**Lattice parameter a and density across crystals of space group P3m1 that contain bromine**

This table covers 17 crystals of space group P3m1 that contain bromine. Its columns give the lattice parameter a and density, computed with rev-vdW-DF2 using VASP 6.6.1. One column is different. The mean atomic mass comes from the formula, not from the calculations.

```json
[
  {"crystal": "BaIBr", "mean atomic mass (u)": 114.71, "a (Å)": 5.0429, "density (g/cm³)": 4.2},
  {"crystal": "SrIBr", "mean atomic mass (u)": 98.14, "a (Å)": 4.6448, "density (g/cm³)": 4.0},
  {"crystal": "PbIBr", "mean atomic mass (u)": 138.00, "a (Å)": 4.4945, "density (g/cm³)": 5.9},
  {"crystal": "SnIBr", "mean atomic mass (u)": 108.50, "a (Å)": 4.4098, "density (g/cm³)": 4.8},
  {"crystal": "CdSiAsBr", "mean atomic mass (u)": 73.83, "a (Å)": 4.3291, "density (g/cm³)": 4.4},
  {"crystal": "CdPb2Br6", "mean atomic mass (u)": 111.80, "a (Å)": 4.2405, "density (g/cm³)": 5.6},
  {"crystal": "CdIBr", "mean atomic mass (u)": 106.40, "a (Å)": 4.1558, "density (g/cm³)": 5.4},
  {"crystal": "GeIBr", "mean atomic mass (u)": 93.14, "a (Å)": 4.1353, "density (g/cm³)": 4.8},
  {"crystal": "Zn2PBr", "mean atomic mass (u)": 60.41, "a (Å)": 4.0081, "density (g/cm³)": 4.2},
  {"crystal": "Ga2PBr", "mean atomic mass (u)": 62.58, "a (Å)": 3.9112, "density (g/cm³)": 3.7},
  {"crystal": "Mn2PBr", "mean atomic mass (u)": 55.19, "a (Å)": 3.8696, "density (g/cm³)": 4.3},
  {"crystal": "Sb4BrN", "mean atomic mass (u)": 96.83, "a (Å)": 3.8158, "density (g/cm³)": 6.4},
  {"crystal": "GaInSbBr", "mean atomic mass (u)": 96.55, "a (Å)": 3.7904, "density (g/cm³)": 5.0},
  {"crystal": "PdBrCl", "mean atomic mass (u)": 73.92, "a (Å)": 3.7454, "density (g/cm³)": 5.5},
  {"crystal": "CrAsBr", "mean atomic mass (u)": 68.94, "a (Å)": 3.6346, "density (g/cm³)": 5.3},
  {"crystal": "Fe2PBr", "mean atomic mass (u)": 55.64, "a (Å)": 3.5550, "density (g/cm³)": 4.9},
  {"crystal": "Co2PBr", "mean atomic mass (u)": 57.19, "a (Å)": 3.4992, "density (g/cm³)": 5.3}
]
```

BaIBr has the largest lattice parameter a here, 5.0429 Å. Co2PBr has the smallest, 3.4992 Å. Now compare the mean atomic mass with the lattice parameter a. Crystals whose mean atomic mass is higher mostly have a larger lattice parameter a too. This is a tendency, not a strict rule. Sb4BrN and CdSiAsBr break the pattern. The mean atomic mass of Sb4BrN is higher: 96.83 u against 73.83 u. But its lattice parameter a is smaller: 3.8158 Å against 4.3291 Å. Take the 6 crystals that contain iodine as one group. Their lattice parameter a averages 4.4805 Å. Everything else averages 3.8544 Å. Look at GeIBr 4.1353 Å, SnIBr 4.4098 Å, PbIBr 4.4945 Å. Only one element changes, going down a group. The lattice parameter a grows at every step.